Distance to the site's neighbours and change in volume per atom for a set of point defects in crystals that contain oxygen

The table lists 9 point defects in crystals that contain oxygen with their distance to the site's neighbours and change in volume per atom. We calculate all values with PBEsol in VASP.

```
crystal   crystal structure                                                             defect  mean distance to neighbours (Å)  change in volume (%)
HfO2               P4_2/nmc                                                           12.5% Sc                             2.10                   0.1
NiO                    R-3m                                         Rh-doped, cell of 28 atoms                             2.09                   1.7
HfSnO4                 Cmmm  In-doped, +3% biaxial strain in the (001) plane, cell of 24 atoms                             2.18                   0.7
TiGe3O8                C2/m                                                           11.1% Bi                             2.15                   4.4
MgAlInO4                R3m                                         Zn-doped, cell of 28 atoms                             2.00                   1.4
Ag2PdO2                Immm                                                            12.5% N                             2.07                  −0.7
CdO             zinc blende                                                            12.5% Y                             2.15                   1.5
MgZnO2                P-6m2                                                              25% N                             2.04                   1.5
SiO2                     C2                                                           12.5% Al                             1.74                   2.3
```

We find no clear link between the distance to the site's neighbours and the change in volume per atom in these crystals. TiGe3O8 with 11.1% Bi has the largest change in volume per atom in the table, at 4.4 %. Ag2PdO2 with 12.5% N has the smallest, at −0.7 %.